We run PBE+D3(BJ) calculations in VASP 6.6.1 on 8 crystals of four elements and collect their density of states near the Fermi level and formation energy in the table below.

| crystal | structure | DOS within 0.2 eV of the Fermi level (states/eV per atom) | formation energy (eV/atom) |
|---|---|---|---|
| BiSbAs2I2 | P-6m2 | 0.99 | 0.1733 |
| VBiAs2Cl2 | Pm | 0.52 | -0.3690 |
| Ta2NbTe4Se2 | Cm | 0.35 | -0.5421 |
| NbSnSe2S2 | P-6m2 | 0.49 | -0.5431 |
| Ti2AlPd3I2 | I-4m2 | 0.88 | -0.5590 |
| NaLiNbSe2 | P3m1 | 0.40 | -0.7000 |
| Ag2SiPbO4 | Pmmm | 0.20 | -0.8441 |
| Mg2HgGeO4 | R3m | 0.25 | -1.7050 |

Formation energy and density of states near the Fermi level tend to move together here: a higher formation energy usually comes with a higher density of states near the Fermi level. One exception shows up with Ta2NbTe4Se2 and Ti2AlPd3I2: Ta2NbTe4Se2 has the higher formation energy (-0.5421 eV/atom against -0.5590 eV/atom), and still its density of states near the Fermi level is lower, 0.35 states/eV per atom against 0.88 states/eV per atom. If we scan the formation energy column, BiSbAs2I2 comes out on top and Mg2HgGeO4 ends up at the bottom.